# Change in volume per atom, maximum atomic spin moment, distance to the site's neighbours and gap between filled and empty levels of phosphorus-doped crystals

For 9 phosphorus-doped crystals, the table gives the change in volume per atom, maximum atomic spin moment, distance to the site's neighbours and gap between filled and empty levels as obtained from PBE calculations carried out with VASP.

| crystal | crystal structure | defect | change in volume (%) | max. spin moment of an atom (μB) | mean distance to neighbours (Å) | gap between filled and empty levels (eV) |
|---|---|---|---|---|---|---|
| Mg2SeS | P3m1 | P-doped, cell of 36 atoms | −0.21 | 0.263 | 2.5312 | 0.000 |
| ZnCdO2 | R3m | P-doped, cell of 28 atoms | 3.27 | 0.267 | 2.4175 | 0.000 |
| In2S3 | R-3c | P-doped, cell of 30 atoms | 0.63 | 0.234 | 2.6674 | 0.000 |
| CsLaS2 | R-3m | P-doped, cell of 28 atoms | 0.64 | 0.294 | 2.9957 | 0.158 |
| SnS2 | Fd-3m | P-doped, cell of 24 atoms | 1.19 | 0.285 | 2.6082 | 0.203 |
| SnSiO4 | Cmmm | P-doped, cell of 24 atoms | 14.32 | 0.346 | 2.2563 | 0.645 |
| TaNbO5 | Pm | P-doped, cell of 28 atoms | 1.99 | 0.348 | 2.5605 | 0.707 |
| SiO2 | C2/c | P-doped, cell of 24 atoms | 11.06 | 0.390 | 2.1981 | 1.110 |
| SiGeO4 | C2 | P-doped, cell of 36 atoms | 2.32 | 0.384 | 2.2925 | 1.385 |

The gap between filled and empty levels and the maximum atomic spin moment go roughly hand in hand: a larger gap between filled and empty levels usually comes with a larger maximum atomic spin moment. The trend does not hold for P-doped SnS2 and P-doped CsLaS2. With 0.203 eV, P-doped SnS2 has the larger gap between filled and empty levels (against 0.158 eV for P-doped CsLaS2), but its maximum atomic spin moment is smaller: 0.285 μB against 0.294 μB. Averaged over the 3 crystals that contain silicon, the gap between filled and empty levels is 1.047 eV. For the remaining crystals the mean is 0.178 eV.